# Calculated minimum direct gaps for crystals of space group P6_3mc

This table lists the minimum direct gaps of 9 crystals of space group P6_3mc. The values were calculated with G0W0@PBE in VASP. These calculations start from structures that had already been relaxed with r2SCAN+D3(BJ). The mean atomic mass is not a calculated result. It follows directly from the chemical formula.

```
crystal  minimum direct gap (eV)  mean atomic mass (u)
In2TeSe                    0.626                 109.1
MoTeSe                     1.545                 100.8
WTeSe                      1.642                 130.1
SnSeS                      1.675                  76.6
MoTeS                      1.720                  85.2
BiTeCl                     1.853                 124.0
BiTeF                      1.870                 118.5
WTeS                       1.884                 114.5
Al2TeSe                    2.272                  65.1
```

Al2TeSe has a minimum direct gap of 2.272 eV. This is the largest minimum direct gap in the table. In2TeSe has the smallest minimum direct gap, at 0.626 eV. In this table, the minimum direct gap and the mean atomic mass are not clearly related.